Work function and mean nearest-neighbour distance for films that contain silicon

This table holds calculated work function and mean nearest-neighbour distance for 9 films that contain silicon. The calculations used PBEsol as implemented in GPAW 26.7.0.

```
crystal,crystal structure,film,work function (eV),mean nearest-neighbour distance (Å)
HfSi(100),Pnma,13.7 Å,2.829,2.551
BaSi2(11-20),CdI2 type,10.1 Å,3.151,2.716
SrSi2(11-20),CdI2 type,7.9 Å,3.541,2.689
TiSi(100),Cmmm,14.5 Å,3.883,2.613
CaSi2(11-20),–,"12 Å, Ca at the surface",3.988,2.603
HfMo2Si6(001),C222,13.0 Å,4.312,2.528
CoNiSiGe(010),Pmc2_1,5.8 Å,4.371,2.247
Fe5Si2Ge3(10-10),–,"7 Å, Si at the surface",4.732,2.371
CoPtSiGe(001),P2_1,16.5 Å,5.133,2.357
```

In most cases, the mean nearest-neighbour distance is smaller where the work function is larger. One case against the trend: for SrSi2(11-20) the work function is 3.541 eV and the mean nearest-neighbour distance is 2.689 Å, for HfSi(100) the work function is 2.829 eV and the mean nearest-neighbour distance is 2.551 Å. The larger work function here comes with the larger mean nearest-neighbour distance. The largest mean nearest-neighbour distance belongs to BaSi2(11-20), at 2.716 Å. The smallest mean nearest-neighbour distance belongs to CoNiSiGe(010), at 2.247 Å.